# Data on minimum optical phonon frequency and minimum direct gap for crystals that contain selenium

Using the unnamed code at the PBEsol level, we calculated the minimum optical phonon frequency and minimum direct gap of 12 crystals that contain selenium. The table summarizes the results.

```
crystal,min. optical phonon at Γ (cm⁻¹),minimum direct gap (eV)
GeSe4C (C2/m),-105,0.638
Mg4As2Se (P-6m2),29,0.643
Cd4SeS3 (P-43m),48,0.846
ZrZnCu2Se4 (I-4),49,1.150
MgZn4Se4S (R3m),34,1.373
Zn2CdSeS2 (Cmc2_1),49,1.426
ScZnAsSe (R3m),36,1.668
MgZnSe2 (Pmc2_1),47,1.812
MgZn3SeS3 (R3m),80,1.977
Mg3ZnSe4 (P-43m),72,2.081
ZnBeSe2 (Pmc2_1),60,2.335
Ca2SeS (P-6m2),100,2.721
```

At the extremes of minimum optical phonon frequency lie Ca2SeS, with 100 cm⁻¹, and GeSe4C, with −105 cm⁻¹. A larger minimum direct gap mostly goes with a higher minimum optical phonon frequency.

The trend does not hold for ScZnAsSe and ZrZnCu2Se4. Although the minimum direct gap of ScZnAsSe is larger (1.668 eV versus 1.150 eV), its minimum optical phonon frequency, 36 cm⁻¹, is lower than that of ZrZnCu2Se4, 49 cm⁻¹. The minimum direct gap of GeSe4C, 0.638 eV, is close to that of Mg4As2Se, 0.643 eV. Their minimum optical phonon frequencies, −105 cm⁻¹ and 29 cm⁻¹, are not.

Where the tabulated phonon frequency is negative, it stands for an imaginary frequency. This signals that the structure cannot remain stable in this form.